Point defects in crystals that contain aluminium compared by outward shift of the neighbours and maximum shift of a host atom

For 16 point defects in crystals that contain aluminium, outward shift of the neighbours and maximum shift of a host atom were computed using PBEsol in the unnamed code, and the results are collected below.

```
crystal      crystal structure                                                                        defect  mean outward shift of neighbours (Å)  max. shift of a host atom (Å)
Al2In5P5N2                Imm2                     P-on-N antisite (next to 2 Al and 2 In), cell of 28 atoms                                 0.298                           0.36
AlGa4SbAs4                  Cm                             Sb-on-Ga antisite (site 1 of 4), cell of 30 atoms                                 0.263                           0.39
AlSb                     I-4m2  Sb-on-Al antisite, +1.6% biaxial strain in the (001) plane, cell of 54 atoms                                 0.244                           0.24
AlP                  NiAs type                                            Al-on-P antisite, cell of 72 atoms                                 0.207                           0.22
Al5In3P8                    Cm                              In-on-P antisite (site 6 of 8), cell of 32 atoms                                 0.200                           0.31
AlIn3P4                  P-43m                                           In-on-Al antisite, cell of 32 atoms                                 0.144                           0.14
Sr3NbAl2O9               P-3m1                                           Nb-on-Al antisite, cell of 45 atoms                                 0.045                           0.13
Zr5Al2C3                  R-3m                             Al-on-Zr antisite (site 2 of 3), cell of 30 atoms                                -0.009                           0.08
ZnAlIr4B4                 C2/m                                     B vacancy (site 1 of 2), cell of 29 atoms                                -0.012                           0.08
ThAl3                 P6_3/mmc                                                  Al vacancy, cell of 23 atoms                                -0.016                           0.05
ScAl2InN4                  I-4                                                   N vacancy, cell of 31 atoms                                -0.033                           0.19
Al3Cu                     C2/m                   Cu-on-Al antisite (next to 9 Al and 3 Cu), cell of 48 atoms                                -0.045                           0.15
AlNi                 CsCl type                                                  Ni vacancy, cell of 31 atoms                                -0.046                           0.05
Al2Cu                     Cmcm                          Al vacancy (next to 6 Al and 6 Cu), cell of 35 atoms                                -0.083                           0.63
Al2Ga2Sb3As                R3m                                    Sb vacancy (site 3 of 3), cell of 31 atoms                                -0.236                           0.74
Al2Ga5Sb7                 Imm2                                    Ga vacancy (site 2 of 3), cell of 27 atoms                                -0.389                           0.52
```

For these entries, maximum shift of a host atom and outward shift of the neighbours appear unrelated.